Listed below are 12 sheets that contain titanium with their work function and layer spacing, as computed with LDA in CP2K.

| crystal | form | work function (eV) | layer spacing (Å) |
|---|---|---|---|
| TiTeSe | parallel, Se over Te | 5.069 | 6.92 |
| TiBrO | 2 layers | 5.138 | 7.71 |
| ZrTiTe4 | 2 layers | 5.144 | 6.54 |
| ZrTiBr2 | turned 180°, Br over Ti | 4.330 | 9.19 |
| TiIN | 2 layers | 5.506 | 8.86 |
| ZrTiSe4 | 3 layers | 5.535 | 5.94 |
| TiSnS4 | 2 layers | 6.429 | 5.50 |
| TiSnSe2S2 | 2 layers | 6.004 | 5.80 |
| TiTe2 | 2 layers | 5.116 | 6.49 |
| TiS2 | 4 layers | 5.940 | 5.46 |
| TiSe2 | 5 layers | 5.459 | 5.87 |
| Ti2Te2C | 2 layers | 4.632 | 6.44 |

The largest and smallest values of the work function are those of TiSnS4 (6.429 eV) and ZrTiBr2 (4.330 eV). The table shows a tendency for the layer spacing and the work function to vary in opposite directions. TiIN departs from this tendency: its layer spacing is larger than that of Ti2Te2C (8.86 Å against 6.44 Å), yet its work function is larger (5.506 eV against 4.632 eV). Averaged over the 3 crystals that contain sulfur, the work function is 6.124 eV. Over the other crystals it is 5.103 eV.